This table contains calculated values of the formation energy, density and mean nearest-neighbour distance for 7 crystals of space group I4_1/amd. The calculations were made with PET-OMat-S in UPET. The mean atomic mass column follows directly from the formula, not from the calculations.

| crystal | mean atomic mass (u) | formation energy (eV/atom) | density (g/cm³) | mean nearest-neighbour distance (Å) |
|---|---|---|---|---|
| HfSiS4 | 56 | -0.9913 | 4.372 | 2.22 |
| SrSi2 | 48 | -0.3656 | 3.454 | 2.61 |
| InAlN2 | 42 | -0.3298 | 6.491 | 2.06 |
| Cr2P | 45 | 0.2196 | 5.938 | 2.32 |
| Mo2P | 74 | 0.1564 | 7.861 | 2.39 |
| NbW | 138 | -0.0249 | 13.449 | 2.81 |
| W2P | 133 | 0.4287 | 13.835 | 2.40 |

Where the formation energy is higher, the density is usually higher too. An exception is Cr2P: its formation energy is higher than that of NbW (0.2196 eV/atom against -0.0249 eV/atom), yet its density is lower (5.938 g/cm³ against 13.449 g/cm³). Among the crystals listed, the formation energy is highest for W2P at 0.4287 eV/atom and lowest for HfSiS4 at -0.9913 eV/atom. The mean formation energy is 0.2682 eV/atom for the 3 crystals that contain phosphorus and -0.4279 eV/atom for all others in the table. The series Cr2P 0.2196 eV/atom, Mo2P 0.1564 eV/atom, W2P 0.4287 eV/atom follows one element down its group, yet the formation energy does not move in one direction.